Computed longitudinal speed of sound and bulk modulus across crystals of three elements

Here are longitudinal speed of sound and bulk modulus for 14 crystals of three elements. Every value was calculated with SevenNet-0, using SevenNet 0.13.0.

| crystal | structure | longitudinal speed of sound (km/s) | bulk modulus (GPa) |
|---|---|---|---|
| Pb2TeSe | R-3m | 2.96 | 41.56 |
| SnPb2Se3 | P-3m1 | 3.03 | 42.23 |
| Li6Ga5Cd | P3m1 | 3.04 | 34.54 |
| Y2CoSn8 | P4/mmm | 3.21 | 63.31 |
| MnCr2As3 | P-3m1 | 4.11 | 67.23 |
| Ga3SbP2 | P3m1 | 4.34 | 58.24 |
| Ga5As4P | Imm2 | 4.52 | 62.43 |
| TaRhIr2 | P4/mmm | 4.60 | 306.62 |
| RhIr2Mo | P3m1 | 4.72 | 288.71 |
| CoPtSi | half-Heusler | 4.85 | 203.13 |
| Si5Ge6Sn | Pmm2 | 4.90 | 66.76 |
| YNbO4 | Imm2 | 6.15 | 92.09 |
| ZrGeO4 | Cmmm | 7.69 | 195.84 |
| Ti3VC4 | Pm-3m | 10.07 | 315.51 |

Ti3VC4 has the highest bulk modulus here (315.51 GPa), and Li6Ga5Cd the lowest (34.54 GPa). In general, a higher bulk modulus comes with a higher longitudinal speed of sound in this table. Not every crystal follows the trend. For TaRhIr2 the bulk modulus is 306.62 GPa, higher than the 92.09 GPa of YNbO4, and still its longitudinal speed of sound (4.60 km/s) is lower than that of YNbO4 (6.15 km/s). Y2CoSn8 and Ga3SbP2 break the pattern as well. The bulk modulus of Y2CoSn8 is higher, at 63.31 GPa compared with 58.24 GPa, but its longitudinal speed of sound (3.21 km/s) is lower than that of Ga3SbP2 (4.34 km/s). For the 3 entries that contain gallium, the mean bulk modulus comes to 51.74 GPa. The remaining crystals average 153.00 GPa.